## Point defects in crystals that contain oxygen: change in volume per atom and distance to the site's neighbours

For 15 point defects in crystals that contain oxygen, I give the change in volume per atom and distance to the site's neighbours below. These are calculated values, obtained with r2SCAN as implemented in VASP 6.6.1.

```
crystal    crystal structure                      defect  change in volume (%)  mean distance to neighbours (Å)
LaYAl2O6                 R32  Cd-doped, cell of 40 atoms                 4.439                            2.156
MnRh2O4               spinel  Bi-doped, cell of 28 atoms                 4.120                            2.216
MgZnO2                    Cm  Mn-doped, cell of 36 atoms                 0.719                            2.041
Ba2TiSnO6              Fm-3m  Hf-doped, cell of 40 atoms                 0.220                            2.082
RhO2                  rutile                     6.25% F                 1.057                            2.066
RuO2                  rutile                      25% Co                -4.297                            1.909
ZrO2                P4_2/nmc                    12.5% Ag                 1.455                            2.081
Zr2HfTiO8                I-4  In-doped, cell of 48 atoms                 1.021                            2.057
Sr3SiO                  Pnma                       25% P                 9.479                            2.852
CaWO4                 I4_1/a   V-doped, cell of 24 atoms                -0.734                            1.727
TiSnPb2O6                R3m  Sb-doped, cell of 30 atoms                 2.528                            2.049
Ba2ScNbO6              Fm-3m  Hf-doped, cell of 40 atoms                 1.105                            2.069
CdO                rock salt                    6.25% In                 0.453                            2.237
ScAlIn2O6                 R3  Sn-doped, cell of 40 atoms                 3.518                            2.091
BiFeO3                   R3c  Mn-doped, cell of 30 atoms                -0.034                            2.014
```

Of all entries, Sr3SiO with 25% P shows the largest distance to the site's neighbours, 2.852 Å. At the other end is V-doped CaWO4, with 1.727 Å. On the whole, the distance to the site's neighbours follows the change in volume per atom: a larger change in volume per atom mostly comes with a larger distance to the site's neighbours. I note an exception in Sb-doped TiSnPb2O6 and CdO with 6.25% In. The change in volume per atom is 2.528 % for Sb-doped TiSnPb2O6 and 0.453 % for CdO with 6.25% In, and the distance to the site's neighbours is 2.049 Å and 2.237 Å, so the distance to the site's neighbours of Sb-doped TiSnPb2O6 is smaller.